### Record of minimum direct gap, elastic constant C11, Young's modulus and transverse speed of sound for crystals that contain aluminium

Calculated values of minimum direct gap, elastic constant C11, Young's modulus and transverse speed of sound for 10 crystals that contain aluminium are given below. All runs used LDA in ABINIT.

| crystal | structure | minimum direct gap (eV) | C11 (GPa) | Young's modulus (GPa) | transverse speed of sound (km/s) |
|---|---|---|---|---|---|
| GaAlN2 | R-3m | 2.95 | 578 | 461.5 | 5.629 |
| ScAlN2 | R-3m | 2.46 | 502 | 417.9 | 6.257 |
| InAlN2 | R-3m | 2.36 | 434 | 354.5 | 4.532 |
| ScAl2N3 | I-4m2 | 2.39 | 347 | 191.7 | 4.573 |
| Al2BAsP2 | I-4m2 | 0.65 | 185 | 142.3 | 4.201 |
| Al2GaAsP2 | I-4m2 | 1.59 | 158 | 120.5 | 3.689 |
| Al3As2P | I-4m2 | 1.70 | 147 | 110.8 | 3.596 |
| Al2InAsP2 | I-4m2 | 1.65 | 142 | 104.2 | 3.268 |
| Al3SbAs2 | I-4m2 | 1.15 | 125 | 93.8 | 3.027 |
| Al2SbAs | P-4m2 | 0.64 | 118 | 89.3 | 2.920 |

Crystals with a higher elastic constant C11 mostly had a higher transverse speed of sound as well. GaAlN2 and ScAlN2 were one exception. Although GaAlN2 had the higher elastic constant C11 (578 GPa, against 502 GPa for ScAlN2), its transverse speed of sound of 5.629 km/s was lower than the 6.257 km/s of ScAlN2. At the top of the range for transverse speed of sound stood ScAlN2 with 6.257 km/s, and at the bottom stood Al2SbAs with 2.920 km/s. Mean transverse speed of sound: 5.248 km/s for the 4 crystals that contain nitrogen, 3.450 km/s for the others.